Calculated density of states near the Fermi level and work function for a set of sheets that contain sulfur

For 12 sheets that contain sulfur, the density of states near the Fermi level and work function given here were obtained from calculations with r2SCAN, performed in VASP. The crystal structures used in these calculations had previously been relaxed with PBE+D3(BJ).

```
crystal            form  DOS within 0.2 eV of the Fermi level (states/eV per atom)  work function (eV)
TiS2           5 layers                                                      0.084                 5.9
ZrSnSe2S2  single layer                                                      0.147                 6.1
TiSnSe2S2      2 layers                                                      0.190                 6.1
Hf2TaSeS5  single layer                                                      0.287                 5.1
MoSnS4         2 layers                                                      0.304                 6.1
ReMoS4         2 layers                                                      0.434                 4.5
NbWS4      single layer                                                      0.445                 6.0
TaS2           3 layers                                                      0.463                 5.2
TaWSe2S2   single layer                                                      0.540                 5.7
TaPtSeS3   single layer                                                      0.634                 5.0
VS2            2 layers                                                      0.680                 5.6
NbS2           4 layers                                                      0.833                 6.2
```

Within this table, the work function and the density of states near the Fermi level show no clear relation to each other. Among the crystals in the table, NbS2 has the highest density of states near the Fermi level, at 0.833 states/eV per atom, and TiS2 has the lowest density of states near the Fermi level, at 0.084 states/eV per atom.